### Aluminium-doped crystals that contain tin: substitution energy, maximum gap near the Fermi level and distance to the site's neighbours

The table we put together listed the substitution energy, maximum gap near the Fermi level and distance to the site's neighbours of 11 aluminium-doped crystals that contain tin, all calculated with PBE in VASP.

```
crystal     crystal structure                      defect  substitution energy (eV)  max. gap near the Fermi level (eV)  mean distance to neighbours (Å)
Mg4SiSnO8               F-43m  Al-doped, cell of 28 atoms                      1.03                               2.594                           1.9891
HfNiSn           half-Heusler  Al-doped, cell of 24 atoms                      0.67                               0.397                           2.5979
Si7Sn                   P-4m2  Al-doped, cell of 32 atoms                      0.62                               0.324                           2.4498
Si3Sn                     R3m  Al-doped, cell of 28 atoms                      0.13                               0.245                           2.4943
Si3GeSn2N8               Imm2  Al-doped, cell of 28 atoms                      0.00                               1.221                           1.9603
SnPb2S3                P2_1/m  Al-doped, cell of 24 atoms                     -0.06                               0.206                           2.5094
ZnSnO3                    R-3  Al-doped, cell of 40 atoms                     -1.49                               1.416                           1.9578
Cu2ZnSnS4               I-42m  Al-doped, cell of 32 atoms                     -1.66                               0.303                           2.2866
SiGe2Sn3N8               Imm2  Al-doped, cell of 28 atoms                     -1.66                               0.954                           2.0762
Zn2SiSnO6                  R3  Al-doped, cell of 40 atoms                     -1.90                               2.002                           2.0027
HfSiSn2O8                C2/m  Al-doped, cell of 36 atoms                     -2.01                               2.364                           1.9661
```

There was a rough trend the other way round: a larger maximum gap near the Fermi level tended to come with a smaller distance to the site's neighbours. Al-doped Mg4SiSnO8 and Al-doped ZnSnO3 were among the cases that broke the trend. With 2.594 eV, Al-doped Mg4SiSnO8 had a maximum gap near the Fermi level that was larger than the 1.416 eV of Al-doped ZnSnO3, and still its distance to the site's neighbours of 1.9891 Å was larger than the 1.9578 Å of Al-doped ZnSnO3. Al-doped HfNiSn and Al-doped Si3Sn broke the pattern too: Al-doped HfNiSn had the larger maximum gap near the Fermi level, 0.397 eV against 0.245 eV, yet its distance to the site's neighbours was larger, 2.5979 Å against 2.4943 Å. Averaged over the 4 crystals that contain oxygen, the distance to the site's neighbours came to 1.9789 Å, and over the rest to 2.3392 Å. For the defects, we used neutral charge states and energies relative to the pure elements, with which atoms were exchanged.